The following table holds calculated distance to the site's neighbours and change in volume per atom for 12 point defects in crystals that contain tellurium. Quantum ESPRESSO was used with PBE+D3(BJ) for all of them.

```
crystal,crystal structure,defect,mean distance to neighbours (Å),change in volume (%)
BiSb3Te3Se3,R3m,"As-doped, cell of 30 atoms",2.7884,-1.1
Sb2TeSe2,R-3m,"Pb-doped, cell of 35 atoms",3.1002,0.4
SbTe,P-3m1,"I-doped, cell of 36 atoms",3.3469,0.8
GaIn3Te4,P3m1,"Pb-doped, cell of 32 atoms",2.9857,0.5
BiTe,P-3m1,"Br-doped, cell of 36 atoms",3.1276,0.3
BiSbTe2S,R3m,"P-doped, cell of 35 atoms",2.8781,-0.8
BiSb3Te6,R3m,5.56% P,2.6551,-2.1
GaGeTe,R-3m,12.5% As,2.4540,-2.9
BiSbTe2Se,R3m,25% As,2.9770,-1.8
Cd2HgTe2Se,P3m1,25% As,2.6172,-4.1
HgTe,zinc blende,25% Sb,2.7495,-1.5
Ga2In2TeSe3,P3m1,16.7% P,2.5335,-3.0
```

I-doped SbTe has the largest change in volume per atom, with 0.8 %. Cd2HgTe2Se with 25% As has the smallest, with -4.1 %. The distance to the site's neighbours and the change in volume per atom tend to rise together. There may be exceptions.

Compare Br-doped BiTe with Pb-doped GaIn3Te4. Br-doped BiTe has a distance to the site's neighbours of 3.1276 Å, Pb-doped GaIn3Te4 one of 2.9857 Å. Still, Br-doped BiTe has a smaller change in volume per atom, with 0.3 % against 0.5 %. The distance to the site's neighbours of Pb-doped GaIn3Te4 is 2.9857 Å, close to the 2.9770 Å of BiSbTe2Se with 25% As. Yet the change in volume per atom of Pb-doped GaIn3Te4 is 0.5 %, while that of BiSbTe2Se with 25% As is -1.8 %.